Films with (10-10) faces: calculated electron affinity, ionisation energy and minimum direct gap

For 12 films with (10-10) faces, the table gives the electron affinity, ionisation energy and minimum direct gap as we calculate them with PBE, using VASP.

```
crystal	crystal structure	film	electron affinity (eV)	ionisation energy (eV)	minimum direct gap (eV)
TiSiC2(10-10)	P6_3mc	11.1 Å	2.96	3.2	0.3
GaAs(10-10)	wurtzite	14.1 Å	4.21	4.9	0.7
AgHF2(10-10)	R-3m	8.9 Å	5.44	6.4	0.9
CdTe(10-10)	wurtzite	16.2 Å	4.23	5.3	1.1
AlAuO2(10-10)	P6_3/mmc	12.7 Å	4.65	4.9	1.1
AlInSe3(10-10)	R32	5.9 Å	4.41	5.6	1.2
CuI(10-10)	wurtzite	11.1 Å	3.26	4.7	1.4
GaN(10-10)	–	11 Å, Ga at the surface	4.21	5.7	1.5
BP(10-10)	wurtzite	5.5 Å	4.51	5.5	1.7
MgCdSe2(10-10)	P6_3mc	3.7 Å	3.65	5.8	2.2
Na2LiF3(10-10)	P-3m1	8.2 Å	1.67	6.8	5.2
LiCl(10-10)	wurtzite	13.6 Å	1.72	7.5	5.8
```

The minimum direct gap ranges from 0.3 eV for TiSiC2(10-10) to 5.8 eV for LiCl(10-10). The minimum direct gap tends to rise with the ionisation energy: where the ionisation energy is higher, the minimum direct gap is mostly larger too. AgHF2(10-10) and CuI(10-10) go against this tendency. The ionisation energy of AgHF2(10-10) is higher (6.4 eV against 4.7 eV), yet its minimum direct gap is smaller (0.9 eV against 1.4 eV).